# Crystals of three elements, mean nearest-neighbour distance, density and formation energy

The numbers in this table are calculated, not measured: mean nearest-neighbour distance, density and formation energy for 12 crystals of three elements, from PBE runs in Quantum ESPRESSO. Mean atomic mass is worked out from the formula, not computed in the runs.

| crystal | structure | mean nearest-neighbour distance (Å) | density (g/cm³) | formation energy (eV/atom) | mean atomic mass (u) |
|---|---|---|---|---|---|
| PtIrSi2 | Pmm2 | 2.43 | 12.81 | -0.563 | 110.9 |
| Zr4CoHg | I422 | 2.81 | 8.48 | -0.085 | 104.1 |
| CaHF | half-Heusler | 2.37 | 2.44 | -2.233 | 20.0 |
| BSbO4 | P6_422 | 1.54 | 3.66 | -1.404 | 32.8 |
| Ta5NbC6 | Pmmm | 2.23 | 13.20 | -0.659 | 89.1 |
| Cd3AsP | Cmme | 2.72 | 5.70 | 0.098 | 88.6 |
| InSbSe2 | P3m1 | 2.76 | 4.01 | -0.166 | 98.6 |
| ZrTi3S8 | C222 | 2.42 | 3.19 | -1.220 | 40.9 |
| BaLaBi | Imm2 | 3.49 | 6.81 | -0.644 | 161.7 |
| In5Sb3As2 | I-4m2 | 2.77 | 5.38 | -0.150 | 108.9 |
| Ti8Si5Ge3 | C2/m | 2.62 | 5.04 | -0.497 | 46.3 |
| Zr2CN | Fd-3m | 2.32 | 6.86 | -1.392 | 52.1 |

Of all crystals in the table, Cd3AsP has the highest formation energy (0.098 eV/atom) and CaHF the lowest formation energy (-2.233 eV/atom). There is a general tendency for a larger mean nearest-neighbour distance to come with a higher formation energy. Not every pair follows it. For BaLaBi the mean nearest-neighbour distance is 3.49 Å and for Cd3AsP it is 2.72 Å, but the formation energy of BaLaBi (-0.644 eV/atom) is lower than that of Cd3AsP (0.098 eV/atom).